Below are the calculated band gaps of 10 crystals of space group P6_3mc. The calculations used MS2 as implemented in GPAW. All crystals were first relaxed with PBEsol, and the calculations were then performed on the relaxed structures. The mean atomic mass in the table comes from the formula of each crystal rather than from the calculations.

| crystal | band gap (eV) | mean atomic mass (u) |
|---|---|---|
| CeAuSn | 0.00 | 151.93 |
| LuCuSn | 0.00 | 119.08 |
| TaC | 0.00 | 96.48 |
| LiFeN | 0.56 | 25.60 |
| CdS | 1.48 | 72.23 |
| WC | 0.00 | 97.93 |
| TaSiC2 | 0.00 | 58.26 |
| ZnS | 2.58 | 48.72 |
| MgS | 4.18 | 28.18 |
| K5AuAsP | 0.83 | 62.29 |

In most pairs of crystals, the one with the higher mean atomic mass has the smaller band gap. A departure from this pattern is seen for CdS and LiFeN. Their mean atomic masses are 72.23 u and 25.60 u, so CdS has the higher mean atomic mass, but the band gaps are 1.48 eV and 0.56 eV, so the band gap of CdS is larger.